## Computed change in volume per atom and distance to the site's neighbours for copper-doped crystals

Calculated values, MACE-MPA-0 in MACE 0.3.16: change in volume per atom and distance to the site's neighbours for 16 copper-doped crystals, one row per crystal.

| crystal | crystal structure | defect | change in volume (%) | mean distance to neighbours (Å) |
|---|---|---|---|---|
| Zn2CdS3 | P3m1 | Cu-doped, cell of 24 atoms | -2.486 | 2.30 |
| BeCdGe2P4 | I-4 | Cu-doped, cell of 40 atoms | -2.298 | 2.29 |
| AlAgS2 | I-42d | Cu-doped, cell of 32 atoms | -1.765 | 2.41 |
| HfPdSi | Pnma | Cu-doped, cell of 24 atoms | -0.672 | 2.81 |
| Ge | P6_3/mmc | Cu-doped, cell of 32 atoms | -0.595 | 2.37 |
| Mg2VO4 | spinel | Cu-doped, cell of 28 atoms | -0.300 | 2.13 |
| MgZnO2 | R-3m | Cu-doped, +1% biaxial strain in the (0001) plane, cell of 28 atoms | -0.259 | 2.18 |
| ZnS | R3m | Cu-doped, cell of 30 atoms | -0.149 | 2.32 |
| MgZnCd2S4 | P3m1 | Cu-doped, cell of 32 atoms | -0.138 | 2.39 |
| Zn2Al3InO8 | Cm | Cu-doped, cell of 28 atoms | 0.006 | 1.99 |
| FeNi | Cmmm | Cu-doped, cell of 36 atoms | 0.052 | 2.53 |
| Mg2TiGeO6 | R3 | Cu-doped, cell of 40 atoms | 0.068 | 2.13 |
| Mg2SiSnO6 | R3 | Cu-doped, cell of 40 atoms | 0.233 | 2.15 |
| Ni | fcc | Cu-doped, cell of 27 atoms | 0.335 | 2.50 |
| GaNi | CsCl type | Cu-doped, cell of 32 atoms | 0.567 | 2.56 |
| Al7Co | P-6m2 | Cu-doped, cell of 32 atoms | 0.796 | 2.50 |

Cu-doped HfPdSi has the largest distance to the site's neighbours in the table (2.81 Å), and Cu-doped Zn2Al3InO8 has the smallest distance to the site's neighbours (1.99 Å). In these crystals the distance to the site's neighbours and the change in volume per atom look unrelated. Cu-doped AlAgS2 and Cu-doped MgZnCd2S4 have nearly the same distance to the site's neighbours (2.41 Å and 2.39 Å), but clearly different changes in volume per atom (-1.765 % and -0.138 %).